This table summarizes Fermi velocities of 11 crystals of space group P4/mmm that contain selenium, as computed at the r2SCAN level with VASP. Geometry relaxation had been carried out with PBEsol before these calculations. Mean atomic masses follow directly from the chemical formulae and were not computed.

| crystal | mean Fermi velocity (×10⁵ m/s) | mean atomic mass (u) |
|---|---|---|
| LiInSe | 7.22 | 66.91 |
| NbSe2F | 5.70 | 67.46 |
| GaCuSe2 | 7.56 | 72.80 |
| LiAuSe | 6.29 | 94.29 |
| CdSnSe2 | 7.58 | 97.27 |
| MgHgTeSe | 7.69 | 107.87 |
| InCdTeSe | 11.26 | 108.45 |
| GaAuTeSe | 7.25 | 118.32 |
| HgGeTeSe | 6.26 | 119.95 |
| HgSnTeSe | 7.60 | 131.47 |
| HgPbSe2 | 7.22 | 141.43 |

Fermi velocities range from 5.70 ×10⁵ m/s for NbSe2F to 11.26 ×10⁵ m/s for InCdTeSe. Within this table, Fermi velocity gives little indication of mean atomic mass. Despite similar Fermi velocities, 7.22 ×10⁵ m/s for LiInSe and 7.25 ×10⁵ m/s for GaAuTeSe, their mean atomic masses differ clearly: 66.91 u against 118.32 u.